For 11 crystals that contain nickel, we calculated the Fermi velocity and density of states near the Fermi level with PBE, using FLEUR, and collect the results in the following table. The mean atomic mass in the table is not a result of the calculations. It follows directly from the chemical formula.

```
crystal,structure,mean Fermi velocity (×10⁵ m/s),DOS within 0.2 eV of the Fermi level (states/eV per atom),mean atomic mass (u)
Ni2BrN,P3m1,2.200,0.99,52.82
NiGe,CsCl type,6.314,0.53,65.66
FeCo2Ni,C2/m,2.698,1.06,58.10
AlNiCu,I-4m2,6.891,0.56,49.74
NiPtSn2,P-3m1,7.970,0.46,122.80
MnFeCoNi,Pmmm,2.411,0.93,57.10
Al2NiCu,R3m,5.133,0.47,44.05
NiRu,P-3m1,2.658,1.51,79.88
Ni2AgSn,F-43m,5.621,0.63,85.99
MnZnNi2,Pmmm,4.517,0.44,59.43
MnFeNiPd,Pmmm,3.070,1.03,68.97
```

Looking down the table, one sees that the density of states near the Fermi level mostly runs opposite to the Fermi velocity: crystals with a higher Fermi velocity usually have a lower density of states near the Fermi level. The trend does not hold for AlNiCu and MnZnNi2. Although AlNiCu has the higher Fermi velocity of the two (6.891 ×10⁵ m/s against 4.517 ×10⁵ m/s), its density of states near the Fermi level is higher than that of MnZnNi2 (0.56 states/eV per atom against 0.44 states/eV per atom). The Fermi velocity hardly distinguishes FeCo2Ni (2.698 ×10⁵ m/s) from NiRu (2.658 ×10⁵ m/s), but the density of states near the Fermi level does: 1.06 states/eV per atom against 1.51 states/eV per atom. The highest Fermi velocity in the table belongs to NiPtSn2, with 7.970 ×10⁵ m/s, and the lowest Fermi velocity to Ni2BrN, with 2.200 ×10⁵ m/s.